Here we give the density and mean nearest-neighbour distance for 12 crystals of space group Cm that contain germanium. These are calculated values, obtained with LDA in CP2K 2026.2. Keep in mind that the mean atomic mass is taken from the formula and is not an output of the calculations.

| crystal | density (g/cm³) | mean nearest-neighbour distance (Å) | mean atomic mass (u) |
|---|---|---|---|
| SiGe3 | 4.817 | 2.377 | 61.49 |
| Si2GeSn3N8 | 6.639 | 1.902 | 42.64 |
| Si3Ge | 3.121 | 2.330 | 39.22 |
| GeSnS2 | 5.046 | 2.585 | 63.86 |
| Ge2SnSe3 | 6.009 | 2.654 | 83.48 |
| Si5GeSnC | 3.890 | 2.147 | 42.97 |
| Si3Ge6SnPb2 | 6.015 | 2.455 | 87.76 |
| Ge4SnTe5 | 6.448 | 2.831 | 104.72 |
| Ge2BiSbTeSe4 | 6.402 | 2.658 | 102.16 |
| Si5Ge2C3 | 3.994 | 1.973 | 32.17 |
| Si3GeC2 | 3.902 | 1.955 | 30.15 |
| Si2Ge3Sn | 4.801 | 2.403 | 65.46 |

Ge4SnTe5 has the largest mean nearest-neighbour distance in the set, at 2.831 Å, while the smallest mean nearest-neighbour distance belongs to Si2GeSn3N8, at 1.902 Å. On the whole, the higher the mean atomic mass, the larger the mean nearest-neighbour distance. Si2GeSn3N8 goes against the trend when set beside Si5Ge2C3. Its mean atomic mass is higher, 42.64 u against 32.17 u, while its mean nearest-neighbour distance is smaller, 1.902 Å against 1.973 Å.